**Results for crystals of space group I4_1md: Debye temperature, elastic constant C13, Young's modulus and density**

For this sheet I ran PBEsol calculations in VASP 6.6.1 on 14 crystals of space group I4_1md. The table gives the resulting Debye temperature, elastic constant C13, Young's modulus and density.

| crystal | elastic Debye temperature (K) | C13 (GPa) | Young's modulus (GPa) | density (g/cm³) |
|---|---|---|---|---|
| Ga2TeSe2 | 194.24 | 10 | 39 | 5.010 |
| Ga2TeS2 | 239.66 | 13 | 48 | 4.378 |
| Al2TeS2 | 279.03 | 15 | 49 | 3.284 |
| BaAlGe | 285.20 | 26 | 80 | 4.848 |
| BaPdTe | 203.60 | 44 | 66 | 7.259 |
| SrPdTe | 207.60 | 49 | 62 | 6.757 |
| LaAlGe | 350.99 | 52 | 129 | 5.790 |
| CaPdTe | 195.48 | 56 | 49 | 6.214 |
| TiMoC | 498.71 | 112 | 219 | 6.830 |
| SiCO4 | 747.90 | 128 | 179 | 3.031 |
| SnSiO4 | 623.78 | 156 | 248 | 5.811 |
| TaN | 629.83 | 165 | 649 | 15.190 |
| TiWN | 491.42 | 177 | 338 | 11.578 |
| WP | 430.76 | 187 | 320 | 12.466 |

Crystals with a higher Young's modulus mostly have a higher elastic constant C13 as well. I note an exception in BaAlGe and CaPdTe: BaAlGe has the higher Young's modulus (80 GPa, against 49 GPa for CaPdTe), while its elastic constant C13 of 26 GPa is lower than the 56 GPa of CaPdTe. I find a steady fall in the elastic constant C13 as one element is replaced by the next heavier one in its group: CaPdTe 56 GPa, SrPdTe 49 GPa, BaPdTe 44 GPa.